## Crystals of space group Cmmm that contain oxygen: minimum direct gap, volume per atom and density

The table lists minimum direct gap, volume per atom and density for 12 crystals of space group Cmmm that contain oxygen, calculated with LDA in SIESTA 5.4.2.

| crystal | minimum direct gap (eV) | volume per atom (Å³) | density (g/cm³) |
|---|---|---|---|
| VInO4 | 0.549 | 11.03 | 5.77 |
| SiSn3O8 | 0.987 | 10.95 | 6.47 |
| TaAsO4 | 1.057 | 11.87 | 7.46 |
| TiGeO4 | 1.111 | 9.82 | 5.20 |
| ZrGeO4 | 1.166 | 11.02 | 5.72 |
| HfGeO4 | 1.409 | 10.81 | 8.07 |
| SiGe2SnO8 | 1.668 | 9.54 | 6.10 |
| Hf3TiO8 | 1.713 | 10.01 | 9.83 |
| YNbO4 | 2.336 | 12.83 | 5.30 |
| KTaO3 | 2.684 | 12.85 | 6.93 |
| Mg3ZnO4 | 3.651 | 9.20 | 4.57 |
| ZrHf3O8 | 3.652 | 12.19 | 8.56 |

ZrHf3O8 has the largest minimum direct gap in the table, 3.652 eV. The smallest minimum direct gap, 0.549 eV, belongs to VInO4. The density varies without clear regard to the minimum direct gap. Mg3ZnO4 and ZrHf3O8 have nearly the same minimum direct gap (3.651 eV and 3.652 eV) but clearly different density (4.57 g/cm³ and 8.56 g/cm³).